## Results for films that contain selenium: electron affinity, ionisation energy and band gap

Calculations with r2SCAN in VASP gave the electron affinity, ionisation energy and band gap shown below for 9 films that contain selenium. The crystal structures were relaxed beforehand with a different method, PBE.

| crystal | crystal structure | film | electron affinity (eV) | ionisation energy (eV) | band gap (eV) |
|---|---|---|---|---|---|
| CuSbSe2(010) | Pnma | 8.1 Å | 4.55 | 5.115 | 0.6 |
| Pb3TeSe2(010) | C2/m | 20.2 Å | 4.18 | 4.824 | 0.6 |
| Cd2TeSe(11-20) | P3m1 | 9.1 Å | 4.02 | 5.868 | 1.8 |
| Sn4PbSe5(100) | I4/mmm | 8.6 Å | 3.73 | 4.743 | 1.0 |
| SnSe(001) | rock salt | 12.1 Å | 3.57 | 4.282 | 0.7 |
| Pb3Se2S(11-20) | P-3m1 | 8.7 Å | 3.40 | 4.929 | 1.5 |
| SnPb4Se5(11-20) | R-3m | 4.4 Å | 3.24 | 4.871 | 1.6 |
| BeSe(11-20) | – | 11 Å, Se at the surface | 2.75 | 6.351 | 3.6 |
| NaLiSe(110) | – | 10 Å, Li at the surface | 2.71 | 5.479 | 2.8 |

The extremes of ionisation energy are 6.351 eV for BeSe(11-20) and 4.282 eV for SnSe(001). Most crystals with a higher ionisation energy also show a larger band gap.

CuSbSe2(010) departs from the tendency relative to Sn4PbSe5(100): a higher ionisation energy (5.115 eV against 4.743 eV) with a smaller band gap (0.6 eV against 1.0 eV). Averaged over the 3 crystals that contain tin, the ionisation energy is 4.632 eV. Over the remaining crystals it is 5.428 eV.